## Density and volume per atom of crystals of space group R3m that contain oxygen

Take 7 crystals of space group R3m that contain oxygen. Their density and volume per atom were worked out with SevenNet-0 in SevenNet, and that is what the table shows. Unlike the other columns, the mean atomic mass follows from the formula alone.

```
crystal     density (g/cm³)  mean atomic mass (u)  volume per atom (Å³)
CaZr2PbO6             5.813                  52.6                15.019
Zn3Cd2O5              5.878                  50.1                14.151
Sc2Zn2CdO6            4.866                  39.0                13.311
CsRbCl2O6             3.118                  38.5                20.518
Ca2ZrTiO6             3.939                  31.5                13.290
Sc2O3                 3.644                  27.6                12.570
ScAlMgO4              3.433                  22.9                11.074
```

The mean atomic mass and the volume per atom go the same way on the whole, in that the higher the one, the larger the other, as a rule rather than without fail. An exception is Zn3Cd2O5: its mean atomic mass is higher than that of CsRbCl2O6 (50.1 u against 38.5 u), yet its volume per atom is smaller (14.151 Å³ against 20.518 Å³). If you split the table, the 3 crystals that contain scandium come to a mean volume per atom of 12.318 Å³, and the rest to 15.745 Å³. The mean atomic mass of Sc2Zn2CdO6 is 39.0 u and that of CsRbCl2O6 is 38.5 u, about the same. Their volumes per atom, though, come out quite different: 13.311 Å³ and 20.518 Å³. If you run down the column, CsRbCl2O6 has the largest volume per atom at 20.518 Å³, and ScAlMgO4 has the smallest at 11.074 Å³.